Here we look at 14 crystals that contain sodium. Their band gaps were calculated with HSE06, using Quantum ESPRESSO, and are given in the table. Before these calculations, the crystal structures had been relaxed with PBEsol. The mean atomic mass in the table is not a calculated result, since it follows directly from the formula.

```
crystal,band gap (eV),mean atomic mass (u)
NaBr (rock salt),5.30,51.45
NaYS2 (R-3m),3.23,44.00
NaLiTaNbO6 (R3),4.41,39.98
KNaNb2O6 (Pmm2),3.29,34.39
KNaCl2 (P4/mmm),6.10,33.25
NaNbO3 (Cmcm),3.08,32.78
K5Na3S4 (P-43m),3.30,32.73
NaCl (rock salt),6.46,29.22
NaS (P6_3/mmc),2.37,27.52
NaLiS2 (P3m1),2.29,23.51
NaClO3 (P2_1/m),6.83,21.29
Na2O (rutile),2.33,20.66
KNaH2 (P4/mmm),3.49,16.03
NaLiN2O6 (R-3),5.01,15.39
```

In this table we could not see any clear relation between the band gap and the mean atomic mass. NaClO3 comes out with the largest band gap in the table, 6.83 eV, while NaLiS2 has the smallest, 2.29 eV.

Calculations like these do not tell us whether all of these crystals can actually be made, and some of them exist only on paper.